## Comparison of iron-doped crystals that contain phosphorus by distance to the site's neighbours and change in volume per atom

This entry collects 11 iron-doped crystals that contain phosphorus. For each one, the distance to the site's neighbours and change in volume per atom were calculated with PET-OMat-S, and the runs were done in UPET.

| crystal | crystal structure | defect | mean distance to neighbours (Å) | change in volume (%) |
|---|---|---|---|---|
| AlGaAsP | R3m | Fe-doped, cell of 28 atoms | 2.367 | −0.590 |
| Ga5As4P | R3m | Fe-doped, cell of 30 atoms | 2.369 | −0.729 |
| Cr2WP3 | P-6m2 | Fe-doped, cell of 24 atoms | 2.325 | −0.085 |
| GaIn2SbP2 | P3m1 | Fe-doped, cell of 24 atoms | 2.402 | −1.778 |
| CdGeP2 | I-42d | Fe-doped, cell of 32 atoms | 2.185 | −1.336 |
| RhP2 | P2_1/c | Fe-doped, cell of 36 atoms | 2.268 | −1.200 |
| In2AsP | R3m | Fe-doped, cell of 28 atoms | 2.386 | −2.353 |
| AlGaIn2P4 | P3m1 | Fe-doped, cell of 32 atoms | 2.380 | −0.521 |
| AlIn3P4 | R3m | Fe-doped, cell of 32 atoms | 2.402 | −0.388 |
| AlGaIn2As2P2 | Fmm2 | Fe-doped, cell of 32 atoms | 2.371 | −0.633 |
| AlGa5As5P | Pm | Fe-doped, cell of 24 atoms | 2.396 | −0.859 |

There is no clear trend linking the distance to the site's neighbours to the change in volume per atom in this set.